### Computed density and mean nearest-neighbour distance of crystals of space group Imm2

Gathered in the table are 15 crystals of space group Imm2, together with their density and mean nearest-neighbour distance as calculated with MACE 0.3.16 using MACE-MPA-0. Unlike the other entries, the mean atomic mass is taken from the formula rather than from the calculations.

```
crystal       mean atomic mass (u)  density (g/cm³)  mean nearest-neighbour distance (Å)
GaIn2Sb3                       111              5.4                                 2.75
GaIn2Sb2As                     103              5.4                                 2.71
Al2InSb3                        89              4.7                                 2.71
GaIn2As3                        87              5.2                                 2.56
Ga3Sb2P                         81              5.1                                 2.48
TaNbN2                          75             11.5                                 2.22
Zn2CdSe2S                       72              4.9                                 2.44
AlIn2AsP2                       66              4.3                                 2.47
GaIn2P3                         65              4.4                                 2.46
CoNiCu                          60              8.9                                 2.49
GaIn2N3                         57              6.5                                 2.04
Ti2Cr2CuAgS8                    45              4.0                                 2.37
AlGaIn2O6                       42              4.3                                 1.88
NiSi2P3                         35              3.3                                 2.20
MoSi2C3                         31              4.5                                 1.92
```

At one end of the range of mean nearest-neighbour distances stands GaIn2Sb3 with 2.75 Å, at the other AlGaIn2O6 with 1.88 Å. Taken together, the entries show the mean nearest-neighbour distance growing with the mean atomic mass in most cases, so that a higher mean atomic mass mostly goes with a larger mean nearest-neighbour distance. One departure from the trend concerns TaNbN2 and CoNiCu. Although the mean atomic mass of TaNbN2 is higher, at 75 u compared with 60 u, its mean nearest-neighbour distance is smaller, 2.22 Å against 2.49 Å.